This file covers 13 crystals that contain oxygen. Their density, minimum direct gap, volume per atom and effective electron mass are results of calculations with PBEsol+D3 in SIESTA, not measured values.

| crystal | density (g/cm³) | minimum direct gap (eV) | volume per atom (Å³) | electron mass (mₑ) |
|---|---|---|---|---|
| Ba4As2O (I4/mmm) | 5.354 | 0.7 | 31.685 | 0.196 |
| MgZn3O4 (P3m1) | 5.047 | 1.3 | 11.699 | 0.210 |
| Ga2O3 (C2/m) | 5.908 | 2.1 | 10.537 | 0.224 |
| MgSn3O4 (I4mm) | 5.540 | 1.6 | 16.651 | 0.273 |
| Sr2Sb2S3O2 (C2/m) | 4.837 | 1.1 | 20.863 | 0.362 |
| BSbO4 (P6_422) | 3.737 | 2.0 | 14.556 | 0.387 |
| LiIO4 (I4_1/a) | 4.648 | 1.0 | 11.780 | 0.427 |
| GaCuO2 (R-3m) | 6.339 | 1.6 | 10.824 | 0.437 |
| BiIO (Pnma) | 7.992 | 2.1 | 24.370 | 0.444 |
| AlGaCu2O4 (P-3m1) | 5.770 | 2.1 | 10.353 | 0.507 |
| LaClO (P4/nmm) | 5.643 | 3.9 | 18.673 | 0.682 |
| SrCaO4 (I422) | 4.308 | 2.9 | 12.316 | 0.737 |
| NaClO3 (P2_1/m) | 2.689 | 4.7 | 13.148 | 2.093 |

A larger effective electron mass goes, for most of the crystals, with a larger minimum direct gap. The tendency does not hold for LiIO4 and Ga2O3. Although the effective electron mass of LiIO4 is larger (0.427 mₑ compared with 0.224 mₑ), its minimum direct gap, 1.0 eV, is smaller than that of Ga2O3, 2.1 eV. Within the table, the effective electron mass is largest for NaClO3, at 2.093 mₑ, and smallest for Ba4As2O, at 0.196 mₑ.